Computed maximum zone-centre phonon frequency without LO shift, volume per atom, formation energy and minimum optical phonon frequency of selected crystals of space group P3m1 that contain selenium

The table below lists the maximum zone-centre phonon frequency without LO shift, volume per atom, formation energy and minimum optical phonon frequency of 9 crystals of space group P3m1 that contain selenium, calculated with LDA in GPAW 26.7.0.

| crystal | max. phonon at Γ, no LO shift (cm⁻¹) | volume per atom (Å³) | formation energy (eV/atom) | min. optical phonon at Γ (cm⁻¹) |
|---|---|---|---|---|
| Cd2TeSe | 183.7 | 29.72 | -0.43 | 28.86 |
| MgPbSe2 | 281.3 | 30.40 | -0.70 | 14.59 |
| Al4TeSeS2 | 465.6 | 23.61 | -0.68 | 24.30 |
| Ga2TeSe | 299.9 | 25.96 | -0.40 | 20.70 |
| ZnCdTeSe | 193.0 | 26.81 | -0.41 | 33.43 |
| Cd3Te2Se | 187.5 | 30.65 | -0.41 | 26.61 |
| HfSeS | 305.7 | 22.03 | -1.52 | 109.97 |
| CuBSe2 | 669.3 | 16.58 | 0.09 | 67.07 |
| Cd3SeS2 | 301.5 | 24.78 | -0.63 | 33.15 |

At the top of the range for volume per atom is Cd3Te2Se, with 30.65 Å³. At the bottom is CuBSe2, with 16.58 Å³. The maximum zone-centre phonon frequency without LO shift and the volume per atom broadly move in opposite directions. A crystal with a higher maximum zone-centre phonon frequency without LO shift will usually have a smaller volume per atom, though not always. MgPbSe2 and Cd2TeSe go against this tendency. The maximum zone-centre phonon frequency without LO shift is higher for MgPbSe2 (281.3 cm⁻¹) than for Cd2TeSe (183.7 cm⁻¹), whereas the volume per atom of MgPbSe2, 30.40 Å³, is larger than that of Cd2TeSe, 29.72 Å³. Of the crystals in the table, 4 contain cadmium. Their mean volume per atom is 27.99 Å³, whereas that of the rest is 23.72 Å³.